### Table of density, minimum direct gap and lattice parameter a for crystals with the rock-salt structure

The table below lists the density, minimum direct gap and lattice parameter a I have calculated so far for 9 crystals with the rock-salt structure, using revPBE+D3(BJ) in CP2K 2026.2. The mean atomic mass column is taken from the formulas and not from any of the runs.

```
crystal  density (g/cm³)  mean atomic mass (u)  minimum direct gap (eV)  a (Å)
KH                  1.50                 20.05                    3.684  5.620
LiBr                3.77                 43.42                    5.424  5.350
CaS                 2.68                 36.07                    3.390  5.631
RbI                 3.49                106.18                    4.104  7.397
KI                  3.17                 83.00                    4.253  7.034
CdS                 6.09                 72.23                    1.998  5.401
LiCl                2.26                 21.20                    6.973  4.997
RbH                 2.64                 43.24                    3.186  6.014
NaI                 3.85                 74.95                    3.989  6.369
```

Among these results, CdS has the smallest minimum direct gap (1.998 eV) and LiCl the largest minimum direct gap (6.973 eV). I looked for a trend between lattice parameter a and minimum direct gap but found none that is clear in these data. For the series NaI 3.989 eV, KI 4.253 eV, RbI 4.104 eV, in which a single element moves down its group, the minimum direct gap does not follow a single direction.